**Crystals that contain germanium: volumes per atom**

This section reports the volumes per atom of 11 crystals that contain germanium. The values were computed at the LDA level using CP2K 2026.2. The mean atomic mass requires no calculation of the crystal. It is fixed by the composition.

| crystal | structure | volume per atom (Å³) | mean atomic mass (u) |
|---|---|---|---|
| Ca3GeO | Pm-3m | 19.97 | 41.77 |
| ZrSiGe | F222 | 16.57 | 63.98 |
| GeSnSb4Te8 | Cm | 30.57 | 121.37 |
| Ni3Si2Ge | Pmm2 | 11.45 | 50.81 |
| Cd2GeSnAs4 | I-4 | 25.72 | 89.48 |
| Ti2SiGe | P-6m2 | 16.47 | 49.11 |
| YInMoGeS8 | I-4m2 | 23.23 | 52.40 |
| SiGe8C7 | P3m1 | 12.87 | 43.33 |
| Ge3Se4S2 | P3m1 | 20.62 | 66.43 |
| GeSeS | Cc | 23.61 | 61.22 |
| Ge3SnS4 | Pmmm | 19.70 | 58.10 |

The volume per atom and the mean atomic mass tend to increase together. The tendency does not hold for Ca3GeO and Ni3Si2Ge: Ca3GeO has the larger volume per atom, 19.97 Å³ against 11.45 Å³, but a lower mean atomic mass, 41.77 u against 50.81 u. The volume per atom ranges from 11.45 Å³ for Ni3Si2Ge to 30.57 Å³ for GeSnSb4Te8. A mean volume per atom of 14.34 Å³ is found for the 4 crystals that contain silicon. The rest of the table gives a mean of 23.35 Å³.